## Table of basal-plane Drude plasma energy, density and volume per atom for crystals of two elements

The following table covers 6 crystals of two elements. The basal-plane Drude plasma energy, density and volume per atom given there were calculated in VASP with PBE+rVV10L.

| crystal | basal-plane Drude plasma energy (eV) | density (g/cm³) | volume per atom (Å³) |
|---|---|---|---|
| TaAl3 (I4/mmm) | 1.9 | 6.9 | 15.86 |
| AlNi (CsCl type) | 7.1 | 5.9 | 12.01 |
| AlCu (P4/mmm) | 7.7 | 5.6 | 13.46 |
| MoB2 (P6/mmm) | 7.9 | 7.4 | 8.78 |
| NbB2 (P6/mmm) | 8.3 | 6.9 | 9.23 |
| TaB2 (P6/mmm) | 8.9 | 12.2 | 9.20 |

At 8.9 eV, the basal-plane Drude plasma energy of TaB2 is the highest in the table. That of TaAl3, at 1.9 eV, is the lowest. Crystals with a higher basal-plane Drude plasma energy tend, on the whole, to have a smaller volume per atom.

An exception can be seen in AlCu, whose basal-plane Drude plasma energy (7.7 eV) is higher than that of AlNi (7.1 eV), while its volume per atom (13.46 Å³) is larger than that of AlNi (12.01 Å³). The 3 crystals that contain boron have a mean basal-plane Drude plasma energy of 8.4 eV, the others one of 5.6 eV.